### Crystals of space group R-3m that contain iodine: density, band gap and lattice parameter a

The table gives calculated values for 11 crystals of space group R-3m that contain iodine. It shows the density, band gap and lattice parameter a. We used r2SCAN+rVV10 in VASP 6.6.1 for all of them.

| crystal | density (g/cm³) | band gap (eV) | a (Å) |
|---|---|---|---|
| GeBi2As2I2 | 7.067 | 0.291 | 4.18 |
| NaCuI2 | 5.170 | 1.880 | 4.22 |
| SnPbI4 | 5.542 | 2.219 | 4.51 |
| PbI2 | 5.989 | 2.609 | 4.56 |
| MgI2 | 4.472 | 3.785 | 4.15 |
| HfIN | 8.599 | 1.194 | 3.68 |
| La2GeI2 | 5.329 | 0.592 | 4.48 |
| GeBi2Sb2I2 | 7.028 | 0.177 | 4.35 |
| GeBi2I2 | 7.240 | 0.000 | 4.31 |
| CdI2 | 5.613 | 2.442 | 4.25 |
| ZrIN | 6.087 | 0.968 | 3.73 |

Looking at the lattice parameter a and the density together, we find no clear relation between them. In the table, the lattice parameter a ranges from 3.68 Å for HfIN to 4.56 Å for PbI2. So PbI2 has the largest lattice parameter a and HfIN the smallest lattice parameter a. The lattice parameter a of GeBi2As2I2 (4.18 Å) is close to that of MgI2 (4.15 Å). The density is not close, though. It is 7.067 g/cm³ for GeBi2As2I2 and 4.472 g/cm³ for MgI2.